Below are 8 elemental crystals. Their density of states at the Fermi level and mean nearest-neighbour distance come from calculations with WC, run in SIESTA 5.4.2.

| crystal | DOS at the Fermi level (states/eV per atom) | mean nearest-neighbour distance (Å) |
|---|---|---|
| Co | 1.2 | 2.4565 |
| Cu | 0.3 | 2.5121 |
| Pd | 2.4 | 2.7420 |
| W | 1.4 | 2.8346 |
| Al | 0.4 | 2.8350 |
| Ti | 1.7 | 2.8714 |
| Nb | 1.5 | 2.9566 |
| Ta | 1.2 | 2.9574 |

The density of states at the Fermi level and the mean nearest-neighbour distance show no clear relation in this table.